Calculated values of band gaps are given for 6 crystals that contain lithium. The calculations used LDA in ABINIT. Unlike the other columns, the mean atomic mass comes from the formula alone. Such calculations cannot confirm that all of these crystals can be made. Some have so far existed only on paper.

| crystal | structure | band gap (eV) | mean atomic mass (u) |
|---|---|---|---|
| Cs2LiSbI6 | P4/mmm | 0.000 | 115.6 |
| LiZnN | P4_2/mmc | 0.318 | 28.8 |
| Cs2LiSbCl6 | P4/mmm | 0.289 | 60.7 |
| LiBS2 | P3m1 | 0.675 | 20.5 |
| Cs2LiSbBr6 | P4/mmm | 0.000 | 87.4 |
| LiIn2Pt | Heusler | 0.000 | 107.9 |

As a tendency, a larger band gap goes with a lower mean atomic mass. Splitting the table, the 3 crystals that contain antimony give a mean band gap of 0.096 eV, and the rest give 0.331 eV.